The following table summarizes the mean nearest-neighbour distance and density of 17 crystals that contain sodium, as calculated with VASP 6.6.1 at the r2SCAN level. The mean atomic mass in the table is not a result of the calculations but follows directly from the chemical formula.

\begin{tabular}{lrrr}
\hline
crystal & mean nearest-neighbour distance (Å) & mean atomic mass (u) & density (g/cm³) \\
\hline
KNaPb7 (P3m1) & 3.3745 & 168.1 & 8.11 \\
NaSbTe2 (R-3m) & 3.1273 & 100.0 & 5.24 \\
NaPb5 (P-42\_1m) & 3.0875 & 176.5 & 8.75 \\
NaSr2AsCl2 (P-6m2) & 3.0292 & 57.3 & 3.20 \\
NaHgSb (P6\_3/mmc) & 3.0241 & 115.1 & 6.51 \\
NaSiPb (P6\_3/mmc) & 2.9993 & 86.1 & 6.13 \\
Rb2NaSbCl6 (Fm-3m) & 2.8664 & 52.8 & 2.90 \\
Na3Ag5Se4 (P-43m) & 2.7957 & 77.0 & 5.68 \\
NaAlGe (P4/nmm) & 2.7736 & 40.9 & 3.23 \\
NaAlTeS (Pmm2) & 2.4962 & 52.4 & 3.10 \\
Na2Bi2SO3 (Imm2) & 2.3305 & 68.0 & 5.60 \\
Na2NbBiO6 (Fm-3m) & 2.1513 & 44.4 & 5.63 \\
NaPb2BiO6 (P4mm) & 2.1433 & 74.2 & 7.72 \\
NaMoO3 (cubic perovskite) & 2.0946 & 33.4 & 4.79 \\
NaTi2O4 (Pnma) & 2.0371 & 26.1 & 4.14 \\
RbNaBeF4 (P6\_3) & 1.8276 & 27.6 & 2.83 \\
NaAg3C2O6 (P-3m1) & 1.6893 & 38.9 & 5.04 \\
\hline
\end{tabular}

The largest mean nearest-neighbour distance in the table is found for KNaPb7 (3.3745 Å), and the smallest for NaAg3C2O6 (1.6893 Å). A higher mean atomic mass is generally accompanied by a larger mean nearest-neighbour distance, although the trend is not strict. This tendency does not hold for NaPb2BiO6 and NaAlGe. Although NaPb2BiO6 has the higher mean atomic mass of the two (74.2 u against 40.9 u), its mean nearest-neighbour distance, 2.1433 Å, is smaller than that of NaAlGe, 2.7736 Å. Another deviation is observed for Na3Ag5Se4, whose mean atomic mass is higher than that of NaSr2AsCl2 (77.0 u versus 57.3 u). Nevertheless, the mean nearest-neighbour distance obtained for Na3Ag5Se4, 2.7957 Å, is smaller than the 3.0292 Å found for NaSr2AsCl2.